What follows is a table of 9 point defects in crystals that contain selenium with their substitution energy and distance to the site's neighbours, each value calculated with rVV10 in the unnamed plane-wave code.

| crystal | crystal structure | defect | substitution energy (eV) | mean distance to neighbours (Å) |
|---|---|---|---|---|
| HfSe2 | CdI2 type | Mo-doped, cell of 27 atoms | 3.3 | 2.65 |
| WSe2 | P6_3/mmc | Sn-doped, cell of 24 atoms | 2.8 | 2.98 |
| AlSe | P6_3mc | As-doped, cell of 48 atoms | 1.7 | 2.43 |
| Ga8Se5S3 | P3m1 | Ge-doped, cell of 48 atoms | 1.5 | 2.53 |
| Ga3InTeSe3 | P3m1 | Sb-doped, cell of 32 atoms | 1.3 | 2.65 |
| Ge8Se7S | Pm | I-doped, cell of 32 atoms | 0.6 | 3.05 |
| ZrSn3Se8 | P2/m | In-doped, cell of 36 atoms | 0.2 | 2.81 |
| TiMoSe2S2 | P3m1 | Cl-doped, cell of 24 atoms | -0.6 | 2.55 |
| SnSe2 | CdI2 type | Ca-doped, cell of 27 atoms | -1.4 | 2.90 |

Sorting the table by distance to the site's neighbours does not bring the substitution energy into any recognisable order. With a distance to the site's neighbours of 2.53 Å, Ge-doped Ga8Se5S3 is almost level with Cl-doped TiMoSe2S2 at 2.55 Å, but the substitution energy is 1.5 eV for Ge-doped Ga8Se5S3 and -0.6 eV for Cl-doped TiMoSe2S2. Each defect is neutral, and its energy is for atoms exchanged with the pure elements.